Calculated density, formation energy and density of states near the Fermi level for crystals of space group Cm

Below, the density, formation energy and density of states near the Fermi level are listed for 6 crystals of space group Cm. These values were obtained from calculations with PBE in the unnamed plane-wave code.

| crystal | density (g/cm³) | formation energy (eV/atom) | DOS within 0.2 eV of the Fermi level (states/eV per atom) |
|---|---|---|---|
| ZrCu | 7.3 | -0.15 | 1.04 |
| TaNb3Bi2As2 | 10.5 | -0.14 | 0.30 |
| Al3Cu4AgPt2 | 9.2 | -0.34 | 0.39 |
| Ga3SbAsPN2 | 5.3 | 0.06 | 0.13 |
| SiGeC | 4.3 | 0.38 | 0.16 |
| Al2NiCu | 5.7 | -0.39 | 0.24 |

Where the density is higher, the density of states near the Fermi level is mostly higher too. An exception is seen with TaNb3Bi2As2 and ZrCu: TaNb3Bi2As2 has the higher density (10.5 g/cm³ against 7.3 g/cm³), yet its density of states near the Fermi level (0.30 states/eV per atom) is lower than that of ZrCu (1.04 states/eV per atom).